### Computed formation energy, density and lattice parameter a of crystals with the half-Heusler structure

The formation energy, density and lattice parameter a shown here were obtained from PET-MAD-S 1.6+D3(BJ) calculations in UPET 0.3.1 for 13 crystals with the half-Heusler structure. Unlike the other columns, the mean atomic mass did not come from the calculations, since it follows from the formula alone.

| crystal | formation energy (eV/atom) | mean atomic mass (u) | density (g/cm³) | a (Å) |
|---|---|---|---|---|
| TaRuBi | -0.1081 | 163.7 | 13.576 | 6.22 |
| TaRuSb | -0.4631 | 134.6 | 11.724 | 6.12 |
| HfPtGe | -1.0568 | 148.7 | 13.084 | 6.10 |
| ZrPtSi | -1.1157 | 104.8 | 9.281 | 6.08 |
| LiHgP | -0.3541 | 79.5 | 7.119 | 6.06 |
| TiPtGe | -0.9687 | 105.2 | 10.105 | 5.92 |
| TaRuAs | -0.5498 | 119.0 | 11.495 | 5.91 |
| LiZnAs | -0.6508 | 49.1 | 4.884 | 5.85 |
| TiPtSi | -1.0363 | 90.3 | 9.034 | 5.84 |
| LiZnP | -0.6869 | 34.4 | 3.780 | 5.66 |
| ZrNF | -2.6566 | 41.4 | 6.009 | 5.16 |
| HfNF | -2.6402 | 70.5 | 10.440 | 5.12 |
| TiNF | -2.0914 | 27.0 | 4.620 | 4.88 |

Crystals with a larger lattice parameter a tended to have a higher mean atomic mass as well. ZrPtSi and TaRuAs went against this. With 6.08 Å, ZrPtSi had a larger lattice parameter a than TaRuAs, which had 5.91 Å. Even so, the mean atomic mass of ZrPtSi, 104.8 u, was lower than that of TaRuAs, 119.0 u. HfPtGe (6.10 Å) and LiHgP (6.06 Å) were nearly matched in lattice parameter a, but not in mean atomic mass, where HfPtGe had 148.7 u and LiHgP had 79.5 u. Averaged over the 3 crystals that contain nitrogen, the lattice parameter a was 5.05 Å. For the other crystals it was 5.98 Å.